The table lists the calculated density, volume per atom and density of states near the Fermi level of 8 crystals that contain tungsten, obtained with PBEsol in VASP 6.6.1. The column of mean atomic mass comes from the formula, not from the calculations.

| crystal | structure | mean atomic mass (u) | density (g/cm³) | volume per atom (Å³) | DOS within 0.2 eV of the Fermi level (states/eV per atom) |
|---|---|---|---|---|---|
| Al2W | antifluorite | 79.27 | 7.1 | 18.474 | 1.13 |
| Ti3W | R-3m | 81.86 | 8.6 | 15.875 | 1.74 |
| WMo3 | R-3m | 117.92 | 12.7 | 15.451 | 0.57 |
| Al5CuWMo | P4/mmm | 59.78 | 6.9 | 14.414 | 0.12 |
| Ta3WC2 | P3m1 | 125.12 | 15.6 | 13.284 | 0.30 |
| ZrHfW2C4 | C2/m | 85.68 | 12.7 | 11.176 | 0.29 |
| Co3W | P6_3/mmc | 90.16 | 13.4 | 11.134 | 0.73 |
| HfW2MoN4 | P-3m1 | 87.27 | 14.1 | 10.274 | 0.35 |

In general, the volume per atom is smaller for crystals whose density is higher. Compared with Al5CuWMo, Ti3W has the higher density (8.6 g/cm³ against 6.9 g/cm³), yet its volume per atom is larger, at 15.875 Å³ against 14.414 Å³.

Ti3W is denser than Al5CuWMo despite its larger volume per atom because its mean atomic mass is higher, 81.86 u against 59.78 u. The same holds for Ta3WC2 and Co3W: although the density of Ta3WC2 (15.6 g/cm³) is higher than that of Co3W (13.4 g/cm³), the volume per atom of Ta3WC2 (13.284 Å³) is larger than that of Co3W (11.134 Å³). The higher density of Ta3WC2 relative to Co3W, despite a larger volume per atom, follows from its heavier atoms: the mean atomic mass is 125.12 u for Ta3WC2 and 90.16 u for Co3W. Of all entries, Al2W has the largest volume per atom and HfW2MoN4 the smallest volume per atom, with 18.474 Å³ and 10.274 Å³.